We calculated longitudinal speed of sound, Debye temperature and shear modulus for 13 crystals of space group Imma with SevenNet-l3i5. SevenNet 0.13.0 was used for all runs. The results are listed below.

```
crystal	longitudinal speed of sound (km/s)	elastic Debye temperature (K)	shear modulus (GPa)
VSbSe4	2.92	162.7	11
BaSrCl2F2	3.91	239.4	17
NaSnS2	4.46	293.4	24
MgGaInO4	6.47	491.6	62
NiPd	4.97	350.4	64
ZnAlInO4	6.77	529.2	72
CdAl2O4	7.59	585.1	76
ScAlO3	8.66	691.2	80
CaZrO3	7.69	594.7	80
MgAlGaO4	8.09	667.5	81
TaCoIr	5.02	316.7	88
Y2ZrHfO7	6.72	522.2	88
TiMoN	6.94	509.8	89
```

The shear modulus and the longitudinal speed of sound tend to increase together in this table. The tendency does not hold for TaCoIr and CdAl2O4. Here TaCoIr has the higher shear modulus, 88 GPa against 76 GPa, but a lower longitudinal speed of sound, 5.02 km/s against 7.59 km/s. The same happens for TiMoN and ScAlO3. Of the two, TiMoN has the higher shear modulus (89 GPa vs. 80 GPa). Its longitudinal speed of sound is still lower (6.94 km/s vs. 8.66 km/s). The 7 crystals that contain oxygen have a mean shear modulus of 77 GPa. The others have a mean of 49 GPa. Of all crystals listed, TiMoN has the highest shear modulus (89 GPa) and VSbSe4 the lowest (11 GPa).